GPAW calculations with PBEsol gave the transverse speed of sound, density and elastic constant C12 of the 9 crystals that contain tellurium set out in the table.

| crystal | structure | transverse speed of sound (km/s) | density (g/cm³) | C12 (GPa) |
|---|---|---|---|---|
| Hg4Te3Se | P-4m2 | 1.3 | 7.92 | 27 |
| HgTe | wurtzite | 1.3 | 7.90 | 36 |
| Cd3HgTe4 | P-43m | 1.5 | 6.40 | 36 |
| Cd2TeSe | P-4m2 | 1.6 | 5.81 | 29 |
| CsLaTe2 | R-3m | 1.7 | 5.25 | 14 |
| MgCd2Te2S | I-4m2 | 1.7 | 4.90 | 27 |
| ZnCdTe2 | P-4m2 | 1.8 | 5.85 | 24 |
| KLaTe2 | R-3m | 1.8 | 4.80 | 15 |
| SnPb3Te3Se | P4/mmm | 1.9 | 7.95 | 54 |

Of the crystals listed, SnPb3Te3Se has the highest elastic constant C12, at 54 GPa, whilst CsLaTe2 has the lowest, at 14 GPa. On the whole, crystals with a higher density also have a higher elastic constant C12. The tendency is not without exceptions. It does not hold for Hg4Te3Se against Cd3HgTe4: density 7.92 g/cm³ against 6.40 g/cm³, but elastic constant C12 27 GPa against 36 GPa, so the elastic constant C12 of Hg4Te3Se is lower. Hg4Te3Se and SnPb3Te3Se have almost the same density (7.92 g/cm³ and 7.95 g/cm³), yet their values of elastic constant C12 differ clearly: 27 GPa against 54 GPa. Splitting the table, the 3 crystals that contain selenium average 37 GPa in elastic constant C12, and the rest average 25 GPa.